Here 16 crystals of four elements are listed with maximum atomic spin moment and band gap on the k-point mesh. These values were calculated in VASP with r2SCAN. Relaxation of the structures was done separately, with PBE+U. Zero stands for any gap under 0.1 eV. The mean atomic mass is taken from the formula, not from the calculations.

```
crystal             max. spin moment of an atom (μB)  gap on the k-point mesh (eV)  mean atomic mass (u)
TaVBi3O9 (P2_1)                                 1.00                          0.77                    72
BaVN2O8 (C2/m)                                  1.04                          0.81                    29
Cs4BaNi3F12 (R-3m)                              1.76                          3.30                    54
CrNiSiO5 (C2/c)                                 2.30                          0.00                    27
NaVCoO4 (Cmcm)                                  2.67                          0.00                    28
Li3Co3OF7 (Cm)                                  2.72                          1.60                    25
NaSrCo2F7 (Imma)                                2.76                          1.68                    33
CrCuAgO3 (Pnna)                                 2.82                          0.00                    45
Ba2ZrMnO6 (Fm-3m)                               2.85                          2.16                    52
BaCo2Bi2O7 (C2)                                 2.89                          0.86                    65
Li2Mn3NiO8 (R-3m)                               2.94                          1.21                    26
LiV4Cr3O12 (P1)                                 3.04                          0.00                    28
Ca2VMnO5 (Ima2)                                 3.96                          0.00                    30
ScMn2BiO6 (R3)                                  4.33                          0.57                    46
MnCr3Ag2O8 (R3m)                                4.39                          0.00                    40
K2MnSi2O6 (C222_1)                              4.47                          2.66                    26
```

Across this table, knowing the maximum atomic spin moment of a crystal says little about its band gap on the k-point mesh. Split the table by whether the crystals contain fluorine. The 3 that do have a mean band gap on the k-point mesh of 2.19 eV. The others have a mean of 0.70 eV.